Below are calculated Debye temperature and bulk modulus for 17 crystals that contain tungsten. The values come from PET-MAD-S 1.6 calculations run in UPET 0.3.1.

```json
[
  {"crystal": "LaWB4", "structure": "Cmmm", "elastic Debye temperature (K)": 614.6, "bulk modulus (GPa)": 183},
  {"crystal": "W2MoC3", "structure": "R32", "elastic Debye temperature (K)": 601.4, "bulk modulus (GPa)": 307},
  {"crystal": "HfWN2", "structure": "Ama2", "elastic Debye temperature (K)": 570.6, "bulk modulus (GPa)": 287},
  {"crystal": "Zr2W3MoN6", "structure": "Cm", "elastic Debye temperature (K)": 548.8, "bulk modulus (GPa)": 283},
  {"crystal": "ZrW2N3", "structure": "Cmc2_1", "elastic Debye temperature (K)": 541.7, "bulk modulus (GPa)": 296},
  {"crystal": "Al2WSnO8", "structure": "Cm", "elastic Debye temperature (K)": 519.2, "bulk modulus (GPa)": 173},
  {"crystal": "TaWMo2N4", "structure": "Pmm2", "elastic Debye temperature (K)": 495.1, "bulk modulus (GPa)": 280},
  {"crystal": "WMoSO3", "structure": "Amm2", "elastic Debye temperature (K)": 485.7, "bulk modulus (GPa)": 193},
  {"crystal": "HfWO5", "structure": "Pmma", "elastic Debye temperature (K)": 464.3, "bulk modulus (GPa)": 200},
  {"crystal": "W2Mo5", "structure": "R-3m", "elastic Debye temperature (K)": 372.5, "bulk modulus (GPa)": 195},
  {"crystal": "PtWMo2", "structure": "Amm2", "elastic Debye temperature (K)": 325.4, "bulk modulus (GPa)": 247},
  {"crystal": "BaW2O6", "structure": "C2/m", "elastic Debye temperature (K)": 322.4, "bulk modulus (GPa)": 105},
  {"crystal": "TaW3", "structure": "Ama2", "elastic Debye temperature (K)": 322.3, "bulk modulus (GPa)": 227},
  {"crystal": "Ba2MgWS6", "structure": "Fm-3m", "elastic Debye temperature (K)": 307.0, "bulk modulus (GPa)": 66},
  {"crystal": "Nb3W2", "structure": "Fmmm", "elastic Debye temperature (K)": 277.5, "bulk modulus (GPa)": 150},
  {"crystal": "WSe3", "structure": "P6/mmm", "elastic Debye temperature (K)": 225.4, "bulk modulus (GPa)": 71},
  {"crystal": "WAs2", "structure": "Pa-3", "elastic Debye temperature (K)": 141.6, "bulk modulus (GPa)": 150}
]
```

In the table, Ba2MgWS6 has the lowest bulk modulus, 66 GPa, and W2MoC3 the highest, 307 GPa. Crystals with a higher Debye temperature tend to have a higher bulk modulus as well. LaWB4 and TaWMo2N4 do not follow this: LaWB4 has the higher Debye temperature (614.6 K against 495.1 K), but its bulk modulus is lower (183 GPa against 280 GPa). Likewise, Al2WSnO8 has a higher Debye temperature than PtWMo2 (519.2 K vs. 325.4 K) but the lower bulk modulus of the two (173 GPa vs. 247 GPa).